**Table of densities of states near the Fermi level for crystals of space group I4/mmm**

For 8 crystals of space group I4/mmm, the densities of states near the Fermi level below were calculated with r2SCAN+rVV10 using VASP. Before these calculations, each structure was relaxed with PBEsol. Unlike the other columns, the mean atomic mass comes from the formula alone.

```
crystal   DOS within 0.2 eV of the Fermi level (states/eV per atom)  mean atomic mass (u)
Sr2RhO4                                                       0.297                  48.9
Fe4Co                                                         0.389                  56.5
Ti2NbN3                                                       0.409                  38.4
ZrCo2Si2                                                      0.433                  53.1
Hf4CN2                                                        0.434                 107.7
LaRu2P2                                                       0.455                  80.6
HfV2Co2                                                       0.623                  79.6
TlNi2Se2                                                      0.912                  95.9
```

- The density of states near the Fermi level is highest for TlNi2Se2 and lowest for Sr2RhO4, at 0.912 states/eV per atom and 0.297 states/eV per atom.
- A higher density of states near the Fermi level tends to go with a higher mean atomic mass.
- HfV2Co2 is an exception: its density of states near the Fermi level is higher than that of Hf4CN2 (0.623 states/eV per atom against 0.434 states/eV per atom), yet its mean atomic mass is lower (79.6 u against 107.7 u).